# Table of density, density of states near the Fermi level and mean nearest-neighbour distance for crystals of space group Pmm2

Calculated density, density of states near the Fermi level and mean nearest-neighbour distance for 10 crystals of space group Pmm2. Method PBEsol, program VASP. Mean atomic mass: taken from the formula, not computed.

```
crystal     density (g/cm³)  DOS within 0.2 eV of the Fermi level (states/eV per atom)  mean atomic mass (u)  mean nearest-neighbour distance (Å)
CaO3                    3.4                                                        0.3                 22.02                                1.964
Zn3Ag3Sn2               8.6                                                        0.3                 94.65                                2.745
Ag3Au3Bi2              13.6                                                        0.4                166.56                                2.867
TaNbGe2                10.5                                                        0.4                104.78                                2.707
NbSiSnC                 6.3                                                        0.6                 62.93                                2.132
AlCoCu4Ag2              8.9                                                        0.7                 69.48                                2.560
GaNiPd2                10.5                                                        0.8                 85.31                                2.603
Co3Ni3Cu2               9.4                                                        1.1                 60.00                                2.435
ScTiGa2                 5.4                                                        1.1                 58.07                                2.766
MgZr2Hf                 7.3                                                        1.1                 96.31                                3.062
```

Ag3Au3Bi2 has the highest density in the table, 13.6 g/cm³. CaO3 has the lowest, 3.4 g/cm³. Where the density is higher, the mean atomic mass is mostly higher too.

Co3Ni3Cu2 vs MgZr2Hf: the density of Co3Ni3Cu2 is higher (9.4 g/cm³ vs 7.3 g/cm³), its mean atomic mass lower (60.00 u vs 96.31 u). Contrary to the trend. The volume per atom of MgZr2Hf is 21.9 Å³, that of Co3Ni3Cu2 is 10.6 Å³. This is why MgZr2Hf ends up less dense than Co3Ni3Cu2 despite its heavier atoms. The 3 crystals that contain silver average 10.4 g/cm³ in density. The others average 7.5 g/cm³.